# Computed values for crystals of two elements: bulk modulus, Fermi velocity and shear modulus

The table below lists the bulk modulus, Fermi velocity and shear modulus of 6 crystals of two elements, all calculated with PBE in Quantum ESPRESSO 7.5.

| crystal | structure | bulk modulus (GPa) | mean Fermi velocity (×10⁵ m/s) | shear modulus (GPa) |
|---|---|---|---|---|
| MnTe | rock salt | 45.04 | 5.36 | 29.4 |
| AuSn3 | Cu3Au type | 60.05 | 8.87 | 6.7 |
| YTe | rock salt | 62.85 | 7.96 | 22.6 |
| YHg | CsCl type | 66.06 | 3.64 | 27.1 |
| YAu | CsCl type | 85.46 | 6.05 | 32.7 |
| PdPt3 | Cu3Au type | 231.58 | 3.07 | 59.9 |

On the whole, the shear modulus is lower where the Fermi velocity is higher. This is a tendency, not a strict law. Exceptions exist, and YAu and YHg provide one. Although YAu has the higher Fermi velocity of the two, 6.05 ×10⁵ m/s against 3.64 ×10⁵ m/s, its shear modulus of 32.7 GPa is higher than that of YHg, 27.1 GPa. Of all the crystals in the table, AuSn3 has the highest Fermi velocity, 8.87 ×10⁵ m/s, and PdPt3 the lowest, 3.07 ×10⁵ m/s.